Using VASP, the volume per atom, density and formation energy of 9 crystals of space group Pmm2 were calculated with LDA. The results are set out in the table below.

```
crystal      volume per atom (Å³)  density (g/cm³)  formation energy (eV/atom)
ZrHf2SiO8                   10.19             8.21                     -3.4536
YBiCl2O2                    16.95             6.54                     -2.5264
TiSnSeO2                    16.06             5.74                     -1.8210
TiSnTeO2                    19.02             5.69                     -1.6111
Cd3HgTe2Se2                 30.31             6.51                     -0.3635
HfTiW2Si4                   15.02             9.76                     -0.3164
TaNbSiC                     14.03             9.29                     -0.2054
W2SiC                       12.77            13.25                      0.0675
Ru2AsSe                     15.93             9.28                      0.0811
```

By and large, the volume per atom falls as the density rises in this table, so that a higher density usually means a smaller volume per atom. Compare HfTiW2Si4 with ZrHf2SiO8. The density of HfTiW2Si4 is 9.76 g/cm³, that of ZrHf2SiO8 8.21 g/cm³, and yet the volume per atom of HfTiW2Si4 (15.02 Å³) is larger than that of ZrHf2SiO8 (10.19 Å³). Although the atoms of HfTiW2Si4 take up more room than those of ZrHf2SiO8, HfTiW2Si4 has the higher density. The reason is its larger mean atomic mass, 88 u compared with 50 u, since density equals mean atomic mass over volume per atom. A similar density does not mean a similar volume per atom. For YBiCl2O2 the values are 6.54 g/cm³ and 16.95 Å³, for Cd3HgTe2Se2 they are 6.51 g/cm³ and 30.31 Å³. Of all the crystals listed, W2SiC has the highest density (13.25 g/cm³) and TiSnTeO2 the lowest (5.69 g/cm³).